The table below lists the volume per atom and density of 13 elemental crystals. All values were calculated with revPBE in VASP 6.6.1.

| crystal | structure | volume per atom (Å³) | density (g/cm³) |
|---|---|---|---|
| Sb | I4/mmm | 28.0 | 7.23 |
| Tl | bcc | 33.1 | 10.26 |
| Ca | Pm-3n | 44.4 | 1.50 |
| Ge | P4/mmm | 24.7 | 4.88 |
| Ge | Pm-3n | 20.3 | 5.94 |
| V | bcc | 13.7 | 6.17 |
| Se | Pm-3n | 21.3 | 6.16 |
| C | diamond | 5.8 | 3.47 |
| Cu | Pm-3n | 12.7 | 8.33 |
| Sc | P6_3/mmc | 25.5 | 2.93 |
| Li | fcc | 20.9 | 0.55 |
| Si | P-1 | 14.8 | 3.16 |
| In | Pm-3n | 29.2 | 6.53 |

In these data, the density and the volume per atom appear unrelated. Dividing the mean atomic mass by the volume per atom gives the density. If the mass is in u and the volume in Å³, the ratio must be multiplied by 1.6605 to obtain g/cm³.